## Calculated lattice parameter b, lattice parameter c, mean nearest-neighbour distance and density of crystals of space group Aem2 that contain selenium

The following table gives calculated values of lattice parameter b, lattice parameter c, mean nearest-neighbour distance and density for 9 crystals of space group Aem2 that contain selenium. All values were obtained with MACE-MPA-0 in MACE.

```
crystal       b (Å)  c (Å)  mean nearest-neighbour distance (Å)  density (g/cm³)
In2CdTe2Se2   8.928  12.26                                 2.71             5.27
Mg2ZnHgTe3Se  9.008  12.64                                 2.67             5.00
CsErSe3S      8.714   8.75                                 2.67             5.46
In2CdSe4      8.483  11.92                                 2.62             5.10
ZnIn2Se4      8.230  11.83                                 2.56             5.08
MgAg2GeSe4    8.825  11.71                                 2.50             4.80
AlInAg2Se4    8.677  11.69                                 2.49             5.11
GaInCu2Se4    8.176  11.61                                 2.45             5.39
MgSnSeC       7.676  11.28                                 2.26             4.69
```

In general, the lattice parameter b increases with the mean nearest-neighbour distance, although the correspondence is not strict. One departure concerns In2CdSe4 and MgAg2GeSe4. With a mean nearest-neighbour distance of 2.62 Å, In2CdSe4 exceeds MgAg2GeSe4 (2.50 Å), while its lattice parameter b, at 8.483 Å, is smaller than that of MgAg2GeSe4, at 8.825 Å. Within this set, the largest mean nearest-neighbour distance belongs to In2CdTe2Se2 (2.71 Å), while the smallest mean nearest-neighbour distance is found for MgSnSeC (2.26 Å).